# Table of minimum direct gap and electron affinity for films that contain silicon

The table lists the minimum direct gap and electron affinity of 16 films that contain silicon, calculated with RPBE in VASP. The structures used in these calculations had previously been relaxed with PBEsol.

```
crystal         crystal structure              film  minimum direct gap (eV)  electron affinity (eV)
BaSiN2(001)                  Cmce            11.3 Å                    2.027                    1.19
Ca4SiGe(101)               P4/mmm            16.4 Å                    0.671                    2.09
SiC(10-10)                 P6_3mc  10.7 Å, H-capped                    2.591                    2.36
ZrSiO4(100)                 I-4m2             7.4 Å                    3.506                    2.48
Si3Ge(11-20)                  R3m   3.9 Å, H-capped                    2.184                    2.82
SiGeSn2(11-20)                R3m   4.3 Å, H-capped                    2.020                    3.07
Si5Ge(100)                  I-4m2   7.8 Å, H-capped                    1.243                    3.42
SiGeSn(100)                  Ima2   8.2 Å, H-capped                    1.002                    3.44
HfNiSi(110)          half-Heusler             4.0 Å                    0.247                    3.50
Al4SiO8(001)                 C2/m            22.1 Å                    2.744                    3.65
Si3N4(0001)                P6_3/m             5.8 Å                    2.319                    3.74
SiGe(010)                    Imm2  19.4 Å, H-capped                    0.548                    3.84
WSiO4(110)                 I4_1md             8.7 Å                    0.402                    4.25
SiO2(0001)                 P3_221            10.9 Å                    3.960                    4.34
ZnSiAs2(110)                I-42d             7.9 Å                    0.876                    4.40
SiGeO4(001)                  P2_1             7.0 Å                    2.857                    5.06
```

Among the listed crystals, the electron affinity is largest for SiGeO4(001) (5.06 eV) and smallest for BaSiN2(001) (1.19 eV). The electron affinity and the minimum direct gap show no systematic relation here. The 5 crystals that contain oxygen have a mean electron affinity of 3.96 eV, compared with 3.08 eV for the others. The electron affinity is almost equal for SiO2(0001) and ZnSiAs2(110), at 4.34 eV and 4.40 eV. The minimum direct gap, in contrast, is 3.960 eV for SiO2(0001) and 0.876 eV for ZnSiAs2(110).